Here we collect 16 point defects in crystals that contain titanium. For each, the maximum shift of a host atom and outward shift of the neighbours were calculated with PET-OMAD-S, using UPET.

| crystal | crystal structure | defect | max. shift of a host atom (Å) | mean outward shift of neighbours (Å) |
|---|---|---|---|---|
| TiAu | P4/nmm | Ti-on-Au antisite, cell of 32 atoms | 0.1 | -0.009 |
| TiSi | Pnma | Ti vacancy, cell of 31 atoms | 0.1 | -0.101 |
| Ti2TaNbSi4 | Pmmm | Nb-on-Si antisite (site 2 of 2), cell of 32 atoms | 0.3 | 0.017 |
| TiW | P2_1/m | Ti vacancy, cell of 31 atoms | 0.2 | -0.027 |
| Zr2HfTiSi8 | Cm | Ti-on-Si antisite (site 3 of 6), cell of 24 atoms | 0.2 | 0.055 |
| HfTi5C3N3 | Pm | N-on-C antisite (site 2 of 3), cell of 24 atoms | 0.0 | 0.009 |
| ZrTi2N3 | P-3m1 | Zr-on-Ti antisite, cell of 24 atoms | 0.1 | 0.062 |
| TiSn3S8 | R-3m | S vacancy (next to 3 Sn), cell of 23 atoms | 0.4 | 0.061 |
| TiMo2Si6 | C222 | Ti vacancy, cell of 35 atoms | 0.1 | -0.059 |
| Ti2TaNbB8 | Pmmm | B vacancy (site 2 of 2), cell of 23 atoms | 0.0 | 0.010 |
| TiAl3 | I4/mmm | Al vacancy (site 2 of 2), cell of 35 atoms | 0.1 | -0.032 |
| Ti4NiPt3Si8 | Pm | Ti vacancy (next to 2 Pt and 6 Si), cell of 31 atoms | 0.6 | -0.187 |
| TiNbAl6 | C2/m | Al vacancy (next to 8 Al, 3 Nb and 1 Ti), cell of 23 atoms | 0.1 | -0.040 |
| TiSe | Pnma | Ti-on-Se antisite, cell of 32 atoms | 0.2 | 0.028 |
| TiCoSi | P-62m | Co vacancy, cell of 26 atoms | 0.1 | 0.010 |
| Ti3Nb3Al2C4 | P-3m1 | Ti-on-Al antisite, cell of 48 atoms | 0.1 | 0.014 |

In this table, the outward shift of the neighbours and the maximum shift of a host atom show no clear relation to each other. The largest outward shift of the neighbours in the table belongs to the Zr-on-Ti antisite in ZrTi2N3 (0.062 Å). The smallest outward shift of the neighbours belongs to the Ti vacancy in Ti4NiPt3Si8 (-0.187 Å).